I ran PBEsol calculations in VASP 6.6.1 for 6 zirconium-doped crystals that contain vanadium, and the table gives the distance to the site's neighbours and change in volume per atom that came out of them.

```
crystal	crystal structure	defect	mean distance to neighbours (Å)	change in volume (%)
TaV2	cubic Laves	Zr-doped, cell of 24 atoms	2.999	1.10
V	bcc	Zr-doped, cell of 32 atoms	2.681	1.91
V3Cr	Fm-3m	Zr-doped, cell of 32 atoms	2.627	1.97
VC	rock salt	Zr-doped, cell of 32 atoms	2.167	2.99
TaVO5	Pnma	Zr-doped, cell of 28 atoms	2.070	2.44
K2V2MnO7	P-42_1m	Zr-doped, cell of 24 atoms	1.961	3.73
```

The distance to the site's neighbours ranges from 1.961 Å for Zr-doped K2V2MnO7 to 2.999 Å for Zr-doped TaV2. A larger change in volume per atom usually goes with a smaller distance to the site's neighbours here. Compare Zr-doped VC with Zr-doped TaVO5. Although Zr-doped VC has the larger change in volume per atom, 2.99 % against 2.44 %, its distance to the site's neighbours of 2.167 Å is larger than that of Zr-doped TaVO5, 2.070 Å.